**Minimum optical phonon frequency, elastic constant C44 and estimated Vickers hardness: crystals of space group P-43m**

Below are 6 crystals of space group P-43m, each with its minimum optical phonon frequency, elastic constant C44 and estimated Vickers hardness as calculated with LDA in GPAW.

| crystal | min. optical phonon at Γ (cm⁻¹) | C44 (GPa) | estimated Vickers hardness (GPa) |
|---|---|---|---|
| SnC7 | 311.29 | 238.25 | 33.0 |
| InB3N4 | 278.34 | 174.77 | 24.2 |
| Si7Ge | 111.41 | 74.30 | 9.3 |
| Al4AsP3 | 115.31 | 59.41 | 6.9 |
| Al4As3P | 95.98 | 55.51 | 6.4 |
| In4SbP3 | 54.63 | 39.08 | 4.5 |

Sorted by estimated Vickers hardness, the crystals stand in exactly the same order as sorted by elastic constant C44, with no exception. Averaged over the 3 crystals that contain phosphorus, the estimated Vickers hardness is 5.9 GPa. Over the remaining ones it is 22.2 GPa. The estimated Vickers hardness ranges from 4.5 GPa for In4SbP3 up to 33.0 GPa for SnC7.